Formation energy and density of crystals that contain selenium

This table reports calculated formation energy and density for 9 crystals that contain selenium. The calculations used BLYP+D3(BJ) in SIESTA 5.4.2.

| crystal | structure | formation energy (eV/atom) | density (g/cm³) |
|---|---|---|---|
| Mg2ZnCdSe4 | P3m1 | −0.998 | 4.37 |
| Ga4Se3S | R3m | −0.673 | 4.77 |
| In2SeS | R3m | −0.646 | 5.03 |
| Zn5TeSe4 | I-4m2 | −0.561 | 5.29 |
| Cd3TeSeS | Imm2 | −0.532 | 5.41 |
| CdSe | wurtzite | −0.573 | 5.46 |
| CdSe | zinc blende | −0.558 | 5.52 |
| In2TeSe | P-6m2 | −0.415 | 5.61 |
| MgHg4Se5 | I-4m2 | −0.478 | 7.21 |

The lowest density in the table is that of Mg2ZnCdSe4 (4.37 g/cm³), and the highest density is that of MgHg4Se5 (7.21 g/cm³). Crystals with a higher density tend to have a higher formation energy. CdSe (wurtzite) and Zn5TeSe4 depart from this tendency. CdSe (wurtzite) has the higher density (5.46 g/cm³ against 5.29 g/cm³), yet its formation energy (−0.573 eV/atom) is lower than that of Zn5TeSe4 (−0.561 eV/atom).